### Crystals that contain titanium: mean nearest-neighbour distance and formation energy

Listed below are 16 crystals that contain titanium together with their mean nearest-neighbour distance and formation energy, as calculated in VASP at the PBE level. Bear in mind that the mean atomic mass is a property of the formula alone and not an output of the calculations.

```
crystal               mean nearest-neighbour distance (Å)  formation energy (eV/atom)  mean atomic mass (u)
TiAl2Ag (R3m)                                        2.82                       -0.07                    52
TiWSi4 (Amm2)                                        2.57                       -0.22                    57
TiAlAgRu (F-43m)                                     2.71                       -0.32                    71
TiWCN (Pmm2)                                         2.16                       -0.52                    64
Ti2PtIrSi4 (Pm)                                      2.41                       -0.53                    74
Cs2BaTiS4 (P-3m1)                                    2.98                       -1.15                    72
Ti4CN3 (R-3m)                                        2.13                       -1.54                    31
Zr2TiN3 (C2/m)                                       2.21                       -1.71                    45
HfTi2N3 (I4/mmm)                                     2.11                       -1.73                    53
TiSnPb2O6 (Fm-3m)                                    2.16                       -1.83                    68
Hf2TiSnPb4O12 (Imm2)                                 2.10                       -2.22                    77
Zr5TiO6 (P-6)                                        2.18                       -2.64                    50
SrTi2PbO6 (Amm2)                                     1.99                       -2.75                    49
BaTiO3 (P6_3/mmc)                                    2.17                       -2.96                    47
KLaTi2O6 (P4/mmm)                                    2.12                       -3.07                    37
Hf3TiO8 (P-4m2)                                      2.02                       -3.34                    59
```

Of the crystals listed, TiAl2Ag has the highest formation energy (-0.07 eV/atom) and Hf3TiO8 the lowest (-3.34 eV/atom). As a general trend, a crystal with a higher formation energy tends to have a larger mean nearest-neighbour distance too. Compare HfTi2N3 with BaTiO3. The formation energy is -1.73 eV/atom for HfTi2N3 and -2.96 eV/atom for BaTiO3, so HfTi2N3 has the higher formation energy, but its mean nearest-neighbour distance is smaller: 2.11 Å against 2.17 Å. Another counter-example is given by Ti4CN3 and Zr5TiO6. Although Ti4CN3 has a higher formation energy (-1.54 eV/atom, against -2.64 eV/atom for Zr5TiO6), its mean nearest-neighbour distance of 2.13 Å is smaller than the 2.18 Å found for Zr5TiO6.